Calculated lattice parameter c and band gap of crystals of space group C2/c that contain fluorine

The table below lists the lattice parameter c and band gap of 6 crystals of space group C2/c that contain fluorine, calculated at the PBEsol level with Quantum ESPRESSO.

```
crystal   c (Å)  band gap (eV)
K2HfF6     6.84           6.60
RbLiF2     7.78           6.38
CsReN2F2   6.50           1.15
Li2MnF5    7.40           0.80
FeSbO2F2   5.51           0.66
Nb2O2F3    5.69           0.00
```

The band gap and the lattice parameter c tend to increase together, so that crystals whose band gap is larger mostly show a larger lattice parameter c. This trend does not hold for every pair, however. Of K2HfF6 and RbLiF2, K2HfF6 has the larger band gap (6.60 eV against 6.38 eV), yet its lattice parameter c (6.84 Å) is smaller than that of RbLiF2 (7.78 Å). The lattice parameter c ranges from 5.51 Å for FeSbO2F2 to 7.78 Å for RbLiF2.